**Calculated minimum direct gaps of crystals that contain phosphorus**

I calculated the minimum direct gaps of 17 crystals that contain phosphorus with revPBE, running FLEUR, and set out the values in the table below. I did not relax the structures with the method used for the properties but beforehand, with PBE. The mean atomic mass is derived from the formula of each crystal and not from the calculations.

| crystal | structure | mean atomic mass (u) | minimum direct gap (eV) |
|---|---|---|---|
| AlIn2SbP2 | I-4m2 | 73.4 | 0.336 |
| GaInP2 | P-4m2 | 61.6 | 0.858 |
| GaIn2P3 | P3m1 | 65.4 | 0.518 |
| BaZnPF | P4/nmm | 63.2 | 0.511 |
| GaAlP2 | P-4m2 | 39.7 | 1.783 |
| Al2AsP | R3m | 40.0 | 2.194 |
| GaP | zinc blende | 50.3 | 1.692 |
| Ga2AsP | R3m | 61.3 | 0.818 |
| Al4SbAsP2 | P-42m | 45.8 | 0.638 |
| InP | wurtzite | 72.9 | 0.604 |
| Ga2AsP | P-4m2 | 61.3 | 0.906 |
| GaBP2 | R3m | 35.6 | 1.187 |
| YGaP2 | P-4m2 | 55.1 | 0.567 |
| AlInAsP | Pmm2 | 61.9 | 0.998 |
| GaAlP2 | Pmn2_1 | 39.7 | 1.715 |
| GaAlP2 | R3m | 39.7 | 1.828 |
| B6P | R-3m | 13.7 | 2.527 |

Of the crystals in the table, B6P has the largest minimum direct gap, 2.527 eV, and AlIn2SbP2 the smallest, 0.336 eV. There is a tendency, though not a strict one, for the minimum direct gap to decrease as the mean atomic mass increases. A counterexample: Al2AsP (mean atomic mass 40.0 u, minimum direct gap 2.194 eV) and GaBP2 (mean atomic mass 35.6 u, minimum direct gap 1.187 eV). The mean atomic mass of Al2AsP is higher, yet its minimum direct gap is larger. I have separated the 5 crystals that contain indium from the rest. Their mean minimum direct gap is 0.663 eV, against 1.364 eV for the others.